Calculated formation energy, effective electron mass and mean nearest-neighbour distance for crystals of space group R-3m that contain fluorine

The following values of formation energy, effective electron mass and mean nearest-neighbour distance were obtained by calculation for 6 crystals of space group R-3m that contain fluorine. All calculations used LDA as implemented in CP2K.

| crystal | formation energy (eV/atom) | electron mass (mₑ) | mean nearest-neighbour distance (Å) |
|---|---|---|---|
| CuAsF4 | −1.6079 | 1.06 | 2.059 |
| CuSbF4 | −1.7566 | 0.94 | 2.145 |
| CuBiF4 | −1.8248 | 0.91 | 2.204 |
| CdSnF4 | −2.2878 | 0.53 | 2.335 |
| Cs2CdPbF6 | −2.6075 | 0.51 | 2.428 |
| La2SeCl2F2 | −3.1886 | 0.51 | 2.655 |

Sorted by mean nearest-neighbour distance, the crystals stand in exactly the reverse order of that by formation energy. The formation energy ranges from −3.1886 eV/atom for La2SeCl2F2 to −1.6079 eV/atom for CuAsF4.